# Band gaps computed for crystals of space group Pm

For 9 crystals of space group Pm, the band gaps were calculated with LDA in VASP and collected in the table below. Before these calculations, all structures had been relaxed using PBE+D3(BJ). The mean atomic mass was not a calculated result. It followed directly from the chemical formula.

```
crystal,band gap (eV),mean atomic mass (u)
ZrHfTe2S2,0.000,98
GaAgSeS,0.000,72
ReWMo2S8,0.000,68
NbWMo2Te8,0.000,124
ZrHfSe2S2,0.282,82
W2SeS3,0.820,90
Hf2Ti2Br3N4Cl,1.019,65
Sb4Se3SI4,1.190,105
SnPb3O4,1.513,101
```

Between the band gap and the mean atomic mass, the table revealed no consistent tendency.